The table lists the formation energy and mean nearest-neighbour distance of 16 crystals that contain hafnium, which we calculate with LDA in SIESTA 5.4.2.

| crystal | structure | formation energy (eV/atom) | mean nearest-neighbour distance (Å) |
|---|---|---|---|
| HfPtSe2S2 | P2/m | -0.957 | 2.475 |
| ZrHfN2 | P-6m2 | -2.398 | 2.243 |
| HfSnSe2S2 | P-3m1 | -0.957 | 2.616 |
| ZrHfTiTe6 | R3 | -0.816 | 2.788 |
| HfTi2N3 | C2/m | -2.407 | 2.093 |
| ZrHf2TiWN5 | Imm2 | -2.022 | 2.167 |
| ZrHfO4 | I4_1/amd | -3.970 | 2.164 |
| HfCl | R-3m | -1.574 | 2.565 |
| Hf4CN | P2/c | -1.180 | 2.201 |
| Sr2ZrHfO6 | P4/mcc | -3.924 | 2.154 |
| ZrHfO4 | Cmmm | -3.906 | 2.065 |
| HfWO4 | Pc | -3.036 | 2.023 |
| HfTi2VO8 | P2 | -3.476 | 1.905 |
| HfTaSe4 | P2/m | -1.062 | 2.596 |
| HfSi2 | Fddd | -0.621 | 2.602 |
| HfNbO4 | P2_1/c | -3.425 | 2.028 |

Of all crystals listed, ZrHfTiTe6 shows the largest mean nearest-neighbour distance, at 2.788 Å, while HfTi2VO8 shows the smallest, at 1.905 Å. The formation energy mostly increases along with the mean nearest-neighbour distance: a larger mean nearest-neighbour distance usually comes with a higher formation energy.

ZrHfO4 (I4_1/amd) departs from this trend: its mean nearest-neighbour distance is larger than that of HfWO4 (2.164 Å against 2.023 Å), yet its formation energy is lower (-3.970 eV/atom against -3.036 eV/atom). ZrHf2TiWN5 and Sr2ZrHfO6 have nearly the same mean nearest-neighbour distance (2.167 Å and 2.154 Å), but their formation energy differs clearly (-2.022 eV/atom against -3.924 eV/atom).